Here we collect calculated work function and density of states near the Fermi level for 14 films that contain tungsten. The calculations used PBE and were run in SIESTA 5.4.2. Before these calculations, the structures were relaxed with a different method, PBEsol.

```
crystal	crystal structure	film	work function (eV)	DOS within 0.2 eV of the Fermi level (states/eV per atom)
TaW6(001)	C2/m	21.1 Å	3.5	0.5
Rb2WCl6(111)	Fm-3m	22.7 Å	3.7	1.2
TaWSi2Ge2(010)	Amm2	7.0 Å	4.1	0.7
TaWMo(110)	I4mm	9.0 Å	4.2	0.7
WSiGe(110)	I4mm	6.9 Å	4.2	0.6
TiW(010)	Cmmm	6.8 Å	4.2	1.5
WMo3(010)	Immm	8.9 Å	4.3	0.9
W3Mo(010)	Immm	4.5 Å	4.3	0.9
WMoSi4(010)	Cmmm	11.7 Å	4.4	0.4
NbW4(010)	Fmmm	6.7 Å	4.4	0.9
NiPtW(100)	Imm2	5.4 Å	4.5	0.7
W2MoSi6(110)	Fmmm	3.9 Å	4.8	0.5
Co2W2BP(010)	Pmn2_1	17.5 Å	4.8	0.8
TaWO4(100)	Cmmm	3.5 Å	5.9	0.6
```

Looking at the work function column, the largest value is 5.9 eV for TaWO4(100) and the smallest is 3.5 eV for TaW6(001). The work function and the density of states near the Fermi level do not appear to be related in any clear way for these crystals.